For 15 crystals that contain tellurium, the band gaps were calculated with WC, using FLEUR, and the results are collected in the following table. The calculations use structures that had previously been relaxed with PBEsol. The mean atomic mass is not a result of the calculations. It follows directly from the chemical formula.

\begin{tabular}{lrrr}
\hline
crystal & structure & band gap (eV) & mean atomic mass (u) \\
\hline
Mg3CdTe2SeS & Pmm2 & 1.389 & 68.9 \\
NiTe & NiAs type & 0.000 & 93.1 \\
MgHgTeSe & R3m & 0.204 & 107.9 \\
Cr2Te3 & R-3 & 0.000 & 97.4 \\
Pb6TeSe2S3 & P4/mmm & 0.000 & 135.4 \\
CdTe & rock salt & 0.000 & 120.0 \\
Pb4TeSeS2 & Cmmm & 0.000 & 137.4 \\
Cd4TeSe2S & Pmm2 & 0.378 & 95.9 \\
AlCuTe2 & Pmn2\_1 & 0.155 & 86.4 \\
CuTe & zinc blende & 0.000 & 95.6 \\
AlAuTe2 & I-42d & 0.212 & 119.8 \\
LiYTe2 & R-3m & 0.744 & 87.8 \\
HgTe & P3\_221 & 0.346 & 164.1 \\
Pb4TeSe3 & C2/m & 0.293 & 149.2 \\
CoTe & NiAs type & 0.000 & 93.3 \\
\hline
\end{tabular}

Sorting the crystals by mean atomic mass gives no recognizable order in the band gap. The mean atomic mass of AlCuTe2, 86.4 u, lies close to that of LiYTe2, 87.8 u. The band gap, however, is 0.155 eV for AlCuTe2 and 0.744 eV for LiYTe2. Averaged over the 3 crystals that contain cadmium, the band gap is 0.589 eV. For the remaining crystals the mean is 0.163 eV.